For 15 crystals that contain barium, the formation energy and transverse speed of sound were computed at the PBE level in the unnamed plane-wave code and are listed here.

```
crystal              structure  formation energy (eV/atom)  transverse speed of sound (km/s)
BaMg4Si3                P4/mmm                       -0.29                             3.809
Ba2SrZr2SnO9              Cmmm                       -2.91                             3.788
BaNbO3        cubic perovskite                       -2.84                             3.672
BaCa4Si3                P4/mmm                       -0.39                             3.037
BaSr3Si8                   R32                       -0.37                             2.997
Ba3SrSi8                   R32                       -0.37                             2.911
BaSnSeO2                P4/mmm                       -1.44                             2.755
BaPbO3        cubic perovskite                       -1.65                             2.744
BaSrPb2O6               P4/mmm                       -1.61                             2.656
BaNb2O6                  P-31m                       -2.87                             2.600
BaSrPb2O6                 Cmmm                       -1.66                             2.570
BaMnBiP                 I4/mmm                       -0.64                             2.077
BaMnBiAs                I4/mmm                       -0.62                             1.979
KBa4Sb3O                I4/mcm                       -1.35                             1.849
BaMnBiSb                I4/mmm                       -0.52                             1.842
```

- No clear trend linked the transverse speed of sound to the formation energy in this set of crystals.
- The transverse speed of sound hardly separated BaNb2O6 (2.600 km/s) from BaSrPb2O6 (Cmmm) (2.570 km/s). The formation energy did: -2.87 eV/atom for BaNb2O6, -1.66 eV/atom for BaSrPb2O6 (Cmmm).
- Replacing one element by heavier members of its group gave the series BaMnBiP 2.077 km/s, BaMnBiAs 1.979 km/s, BaMnBiSb 1.842 km/s. The transverse speed of sound decreased at each step.